**Calculated degree of spin polarisation near the Fermi level and maximum atomic spin moment of crystals of space group P4/mmm that contain cobalt**

This table gives calculated values of the degree of spin polarisation near the Fermi level and maximum atomic spin moment for 10 crystals of space group P4/mmm that contain cobalt, with every calculation done in the unnamed plane-wave code at the r2SCAN level. All calculations were done on structures that had previously been relaxed with PBEsol.

| crystal | degree of spin polarisation (%) | max. spin moment of an atom (μB) |
|---|---|---|
| MnCo | 4.52 | 1.516 |
| Mn4Co4CN | 13.48 | 2.668 |
| Fe2CoPd | 29.35 | 3.112 |
| Mn4Co4CS | 46.35 | 2.639 |
| Ta4CoRu | 47.32 | 1.081 |
| CoCu4Ru | 47.44 | 2.015 |
| Mn4Co4CO | 48.40 | 2.877 |
| Fe4Co4CN | 71.64 | 2.384 |
| Fe2CoNi | 72.76 | 3.042 |
| Co4Ni4CN | 74.64 | 2.082 |

Knowing the maximum atomic spin moment of a crystal in this table does not give a clear indication of its degree of spin polarisation near the Fermi level. Of all the crystals in the table, Co4Ni4CN has the highest degree of spin polarisation near the Fermi level at 74.64 %, while MnCo has the lowest degree of spin polarisation near the Fermi level at 4.52 %.